Crystals that contain silicon: Fermi velocity, mean nearest-neighbour distance and density of states near the Fermi level

For 15 crystals that contain silicon, Fermi velocity, mean nearest-neighbour distance and density of states near the Fermi level were calculated with rVV10 using VASP 6.6.1. The results are given below. The mean atomic mass is not a calculated result. It follows directly from the chemical formula.

```
crystal  structure  mean atomic mass (u)  mean Fermi velocity (×10⁵ m/s)  mean nearest-neighbour distance (Å)  DOS within 0.2 eV of the Fermi level (states/eV per atom)
FeSi2       P4/mmm                  37.3                            2.25                                 2.36                                                        0.4
NiSi2     fluorite                  38.3                            7.10                                 2.37                                                        0.3
CoSi2     fluorite                  38.4                            7.26                                 2.33                                                        0.4
RuSi2     fluorite                  52.4                            5.09                                 2.48                                                        0.8
SnGeSiC        R3m                  57.9                            7.69                                 2.17                                                        0.4
MoSiGe        I4mm                  65.6                            4.12                                 2.66                                                        0.2
HfSiGe2      P-4m2                  88.0                            3.07                                 2.52                                                        0.4
WSiGe         I4mm                  94.9                            4.58                                 2.67                                                        0.2
SiPbAs2        R3m                  96.3                            3.88                                 2.51                                                        0.2
TaNbSi        P3m1                 100.6                            4.92                                 2.57                                                        0.5
PtSi     rock salt                 111.6                            8.68                                 2.56                                                        0.5
PtSi      wurtzite                 111.6                            8.74                                 2.37                                                        0.4
PtSi     CsCl type                 111.6                            8.52                                 2.70                                                        0.4
SiPbSb2        R3m                 119.7                            4.68                                 2.73                                                        0.3
SiPbBi2        R3m                 163.3                            6.52                                 2.89                                                        0.5
```

Mean nearest-neighbour distance ranges from 2.17 Å for SnGeSiC to 2.89 Å for SiPbBi2. Crystals with a higher mean atomic mass mostly have a larger mean nearest-neighbour distance as well. PtSi (wurtzite) and MoSiGe deviate from this tendency. PtSi (wurtzite) has the higher mean atomic mass of the two (111.6 u against 65.6 u), yet its mean nearest-neighbour distance is smaller than that of MoSiGe (2.37 Å against 2.66 Å). Series with one element varied down a group: SiPbAs2 2.51 Å, SiPbSb2 2.73 Å, SiPbBi2 2.89 Å. The mean nearest-neighbour distance increases at each step.